## Screening results: band gap, density and lattice parameter a for crystals of space group P2_1/c that contain oxygen

For this screening we calculated the band gap, density and lattice parameter a of 12 crystals of space group P2_1/c that contain oxygen using LDA as implemented in VASP 6.6.1, and the results are collected in the table.

| crystal | band gap (eV) | density (g/cm³) | a (Å) |
|---|---|---|---|
| CaLa2HfO6 | 4.38 | 7.12 | 5.70 |
| ZrHfO4 | 3.68 | 7.51 | 5.77 |
| LaTaO4 | 3.40 | 8.09 | 7.54 |
| SrLa2HfO6 | 4.40 | 7.25 | 5.76 |
| WAs2O7 | 2.60 | 5.44 | 7.15 |
| VOF | 0.00 | 4.94 | 4.98 |
| SiS2O6 | 5.20 | 2.97 | 4.75 |
| TiVO4 | 0.00 | 4.62 | 5.35 |
| HfWO4 | 0.00 | 10.19 | 5.66 |
| Ca2HfSnO6 | 4.46 | 6.49 | 5.46 |
| BaLa2HfO6 | 3.71 | 7.34 | 5.79 |
| WO3 | 1.52 | 7.38 | 5.26 |

Sorting by band gap leaves the density without a clear pattern. The 3 crystals that contain tungsten have a mean band gap of 1.37 eV, compared with 3.25 eV for the rest.